Sheets that contain cadmium: calculated energy above the bulk and minimum direct gap

For 11 sheets that contain cadmium, the following table gives the energy above the bulk and minimum direct gap. These values come from calculations with r2SCAN+D3(BJ), carried out in GPAW.

```
crystal           form  energy above the bulk (J/m²)  minimum direct gap (eV)
CdBr2     single layer                           0.2                    3.978
CdPbTe2   single layer                           0.3                    1.231
CdCl2         4 layers                           0.2                    4.311
CdI2      single layer                           0.2                    3.136
CdSnS2        3 layers                           0.4                    0.370
MgCd2Cl6      3 layers                           0.2                    4.628
CdSn5O6       2 layers                           0.6                    0.757
CdGeBr6       3 layers                           0.2                    1.781
CdH2O2        3 layers                           0.6                    2.521
CdSnTeSe  single layer                           0.3                    0.377
Zn3CdCl8      2 layers                           0.2                    4.908
```

Crystals with a larger minimum direct gap tend to have a lower energy above the bulk, although this is a tendency rather than a strict rule. A counterexample is provided by CdH2O2, whose minimum direct gap of 2.521 eV is larger than the 0.377 eV of CdSnTeSe, while its energy above the bulk (0.6 J/m²) is nevertheless higher than the 0.3 J/m² of CdSnTeSe. The two ends of the table in minimum direct gap are Zn3CdCl8, with 4.908 eV, and CdSnS2, with 0.370 eV, the former having the largest minimum direct gap and the latter the smallest minimum direct gap. Grouping the table in two, the 3 crystals that contain chlorine reach a mean minimum direct gap of 4.616 eV, and the other crystals one of 1.769 eV.